# Calculated band gaps for crystals that contain oxygen

Below, the table shows the band gaps of 11 crystals that contain oxygen, as we calculate them with G0W0@PBE in VASP. Before these calculations, we relax the crystal structures with PBEsol. Unlike the other columns, the mean atomic mass is not a calculated result but follows from the formula. Some of these crystals exist only on paper, and calculations like these do not reveal whether all of them can be made.

| crystal | mean atomic mass (u) | band gap (eV) |
|---|---|---|
| TiZn2SnO6 (R3) | 39.33 | 4.40 |
| SiGeO4 (C222_1) | 27.45 | 7.45 |
| BaSrZrHfO6 (Pmmm) | 59.07 | 4.98 |
| LiCoO2 (R-3m) | 24.47 | 2.08 |
| NaHO (Cmcm) | 13.33 | 5.88 |
| SrTiO3 (I4/mcm) | 36.70 | 3.47 |
| CaPbO2 (P-6m2) | 69.82 | 1.87 |
| TiO2 (rutile) | 26.62 | 3.16 |
| HfTiO4 (P6_3) | 48.39 | 6.33 |
| Ti3GeO8 (C2/m) | 28.69 | 2.78 |
| LaAlGa2O6 (R3) | 40.13 | 4.79 |

Of all the crystals here, SiGeO4 shows the largest band gap, at 7.45 eV, while CaPbO2 shows the smallest band gap, at 1.87 eV. We find no clear connection between the band gap and the mean atomic mass of these crystals.